## Calculated minimum direct gap, density and lattice parameter a of crystals of space group P-4m2 that contain selenium

For 11 crystals of space group P-4m2 that contain selenium, the table reports the minimum direct gap, density and lattice parameter a as calculated with LDA in CP2K 2026.2. Unlike the other columns, the mean atomic mass follows directly from the formula, not from the calculations. LDA usually gives volumes slightly smaller than measured, and so densities slightly too high.

| crystal | minimum direct gap (eV) | mean atomic mass (u) | density (g/cm³) | a (Å) |
|---|---|---|---|---|
| Mg2SeS | 2.53 | 39.91 | 2.75 | 4.0908 |
| Zn2SeS | 1.52 | 60.45 | 4.97 | 3.8526 |
| Mg4Te3Se | 2.01 | 69.87 | 3.73 | 4.4621 |
| CsKMgSe2 | 1.72 | 70.85 | 3.59 | 4.7770 |
| MgCdSe2 | 1.28 | 73.66 | 4.58 | 4.2466 |
| Zn3CdSe4 | 0.90 | 78.05 | 5.60 | 4.0174 |
| Zn2TeSe | 0.91 | 84.33 | 5.71 | 4.1147 |
| Zn4Te3Se | 1.13 | 90.41 | 5.80 | 4.1938 |
| MgHgSe2 | 0.46 | 95.71 | 5.89 | 4.2827 |
| Cd2TeSe | 0.34 | 107.85 | 5.88 | 4.4221 |
| Cd4Te3Se | 0.50 | 113.93 | 5.92 | 4.4981 |

The minimum direct gap ranges from 0.34 eV for Cd2TeSe to 2.53 eV for Mg2SeS. In most pairs of crystals, the one with the larger minimum direct gap has the lower mean atomic mass. Zn4Te3Se runs against this trend. Its minimum direct gap is larger than that of Zn3CdSe4 (1.13 eV against 0.90 eV), yet its mean atomic mass is higher (90.41 u against 78.05 u).